What follows is a table of work function and density of states near the Fermi level for 12 films with (11-20) faces, all of it calculated with r2SCAN in VASP. The atomic positions and cells had been relaxed with PBE before I ran these calculations.

| crystal | crystal structure | film | work function (eV) | DOS within 0.2 eV of the Fermi level (states/eV per atom) |
|---|---|---|---|---|
| Li2F(11-20) | CdI2 type | 7.2 Å | 2.7 | 0.19 |
| ZrAl(11-20) | WC type | 9.2 Å | 3.1 | 0.72 |
| Zr(11-20) | hcp | 4.8 Å | 3.2 | 1.55 |
| Hf2Ti2CN3(11-20) | R-3m | 4.7 Å | 3.4 | 0.49 |
| Zr3NbC4(11-20) | R-3m | 8.2 Å | 3.4 | 0.28 |
| BaPtSb(11-20) | P-6m2 | 4.6 Å | 3.6 | 0.86 |
| RuMo(11-20) | WC type | 4.2 Å | 4.0 | 1.17 |
| CaAlSi(11-20) | P-6m2 | 16.8 Å | 4.2 | 0.34 |
| GeSn(11-20) | NiAs type | 8.2 Å | 4.5 | 0.54 |
| VWCN(11-20) | R3m | 4.6 Å | 4.6 | 0.52 |
| AgAu2Pd(11-20) | P-6m2 | 8.7 Å | 4.7 | 0.49 |
| AgW2(11-20) | CdI2 type | 6.9 Å | 4.9 | 0.84 |

The highest density of states near the Fermi level in the table belongs to Zr(11-20), at 1.55 states/eV per atom, and the lowest to Li2F(11-20), at 0.19 states/eV per atom. Knowing the density of states near the Fermi level of a crystal in this table does not help much in guessing its work function.